Below are net spin moments per atom of 17 crystals of two elements. None of the values is measured. They were computed in VASP with OFR2. These calculations start from structures relaxed with r2SCAN. The mean atomic mass column needs no calculation. The formula alone fixes it.

\begin{tabular}{lrr}
\hline
crystal & mean atomic mass (u) & net moment per atom (μB) \\
\hline
MnB2 (P6/mmm) & 26 & 0.00 \\
V2O3 (R-3c) & 30 & 0.80 \\
Co2B (I4/mcm) & 43 & 0.76 \\
Co2B (Fddd) & 43 & 0.75 \\
Co2B (Pnma) & 43 & 0.50 \\
Al3Fe4 (I4/mmm) & 43 & 1.24 \\
V3Al (Pm-3n) & 45 & 0.34 \\
Fe7Ni (Fm-3m) & 56 & 2.38 \\
Ti3Cu4 (I4/mmm) & 57 & 0.06 \\
FeNi3 (Cu3Au type) & 58 & 1.23 \\
CoNi3 (Cu3Au type) & 59 & 0.92 \\
Co5Ni4 (I4/mmm) & 59 & 1.22 \\
VCu3 (P6\_3/mmc) & 60 & 0.53 \\
Fe7Ru (Fm-3m) & 61 & 2.41 \\
Ni7W (Fm-3m) & 74 & 0.19 \\
Ni4Ir5 (I4/mmm) & 133 & 0.36 \\
CoPt3 (Cu3Au type) & 161 & 0.71 \\
\hline
\end{tabular}

The net spin moment per atom spans from 0.00 μB for MnB2 to 2.41 μB for Fe7Ru. There is no clear pattern between the mean atomic mass and the net spin moment per atom in this data. By mean atomic mass, Ti3Cu4 and FeNi3 are almost equal, at 57 u and 58 u. By net spin moment per atom, they are not, at 0.06 μB and 1.23 μB. Split the table by whether the crystals contain iron. The 4 that do average 1.81 μB in net spin moment per atom. The rest average 0.55 μB.